**Computed interlayer binding energy and band gap across sheets that contain sulfur**

This brief covers 6 sheets that contain sulfur. Their interlayer binding energy and band gap were calculated with rev-vdW-DF2, run in Quantum ESPRESSO.

| crystal | form | binding energy of the two layers (J/m²) | band gap (eV) |
|---|---|---|---|
| TaS2 | parallel, S over a deeper S | 0.423 | 0.00 |
| NbS2 | parallel, S over S | 0.272 | 0.00 |
| WS2 | parallel, S over a hollow | 0.347 | 1.43 |
| HfSeS | parallel, Se over Hf | 0.260 | 0.66 |
| GeBiSbS4 | turned 180°, S over Ge | 0.313 | 0.00 |
| SnBiSbS4 | turned 180°, S over a deeper S | 0.285 | 0.61 |

The interlayer binding energy does not follow the band gap in any clear way here. The interlayer binding energy of TaS2 is the highest in the table, at 0.423 J/m², and that of HfSeS the lowest, at 0.260 J/m².